A comparison of minimum direct gap and ionisation energy in films that contain selenium

Listed below are the minimum direct gap and ionisation energy of 10 films that contain selenium, as obtained from calculations at the PBE+D3 level with GPAW. Prior to these calculations, all structures were relaxed with PBEsol.

| crystal | crystal structure | film | minimum direct gap (eV) | ionisation energy (eV) |
|---|---|---|---|---|
| Zn2TeSe(11-20) | P3m1 | 6.2 Å | 2.2 | 5.6 |
| MgCdSe2(110) | I-42d | 8.5 Å | 2.1 | 6.0 |
| ZnSe(110) | – | 12 Å, Se at the surface | 1.8 | 5.6 |
| Cd2SeS(110) | P4/mmm | 5.5 Å | 1.7 | 5.3 |
| Cd3TeSeS(010) | Cm | 8.7 Å | 1.5 | 5.6 |
| Zn3TeSe2(110) | – | 12 Å, Te at the surface | 1.5 | 5.0 |
| Cd2SnTeSe2(11-20) | P-3m1 | 4.2 Å | 1.5 | 5.3 |
| Bi2SeO2(101) | I4/mmm | 11.1 Å | 1.5 | 4.6 |
| BiSbTe2Se(010) | Cm | 4.2 Å | 1.2 | 4.5 |
| InCuSe2(110) | I-42d | 8.2 Å | 0.7 | 5.0 |

On the whole, a larger minimum direct gap is accompanied by a higher ionisation energy. Cd2SeS(110) and Cd3TeSeS(010) go against this tendency. Cd2SeS(110) has the larger minimum direct gap of the two (1.7 eV against 1.5 eV). Yet its ionisation energy is lower: 5.3 eV against 5.6 eV.